The table below summarises the minimum optical phonon frequency, elastic constant C44 and Poisson's ratio of 10 crystals of space group P3m1. All values were obtained from PBEsol calculations performed in the unnamed plane-wave code.

```
crystal,min. optical phonon at Γ (cm⁻¹),C44 (GPa),Poisson's ratio
ZrTiMo2N4,123,194.6,0.2377
NiIrRu2,109,113.4,0.2939
In3NiCu,93,48.0,0.3099
AlCuIr2,90,91.6,0.2849
Si7SnC8,76,131.8,0.1890
Ge11Sn,34,34.4,0.2378
Ga5InAs6,33,30.7,0.2569
AlIn5As3P3,31,27.4,0.2890
InAgSe2,26,8.5,0.4076
Cd5HgTe6,17,11.4,0.3506
```

A higher elastic constant C44 is, for the most part, accompanied by a lower Poisson's ratio. Comparing NiIrRu2 with Ge11Sn illustrates a departure from the trend. With an elastic constant C44 of 113.4 GPa against 34.4 GPa, NiIrRu2 might be expected to follow the pattern, yet its Poisson's ratio of 0.2939 is higher than the 0.2378 found for Ge11Sn.

Likewise, In3NiCu exceeds Ga5InAs6 in elastic constant C44, with a higher value of 48.0 GPa against 30.7 GPa, whilst its Poisson's ratio of 0.3099 is higher than the 0.2569 obtained for Ga5InAs6. Of the crystals considered, InAgSe2 has the highest Poisson's ratio, at 0.4076, whereas Si7SnC8 has the lowest, at 0.1890.